Table of band gap and effective electron mass for crystals that contain zirconium

Using VASP 6.6.1 and SCAN, we obtained the band gap and effective electron mass of 9 crystals that contain zirconium, listed in the table that follows. We used structures that had previously been relaxed with r2SCAN.

```
crystal,structure,band gap (eV),electron mass (mₑ)
ZrSiO4,Pmma,4.597,0.93
ZrHfGe2O6,Amm2,2.777,0.56
SrZr2PbO6,P4/mmm,3.392,0.83
ZrHf3O8,P1,4.593,1.94
ZrHfO4,Pc,4.420,1.99
ZrHf3O8,P-4m2,4.934,1.02
ZrO2,C2/m,4.913,2.25
ZrGeO4,P-4m2,1.550,0.29
SrCaZr2O6,P4/mmm,3.880,0.52
```

Crystals with a larger effective electron mass tend to have a larger band gap as well, though not necessarily without exceptions. One exception is given by ZrHfO4 and ZrSiO4: the effective electron mass is larger for ZrHfO4 (1.99 mₑ) than for ZrSiO4 (0.93 mₑ), while the band gap is smaller for ZrHfO4 (4.420 eV) than for ZrSiO4 (4.597 eV). ZrHf3O8 (P-4m2) has the largest band gap in the table, at 4.934 eV, and ZrGeO4 has the smallest band gap, at 1.550 eV.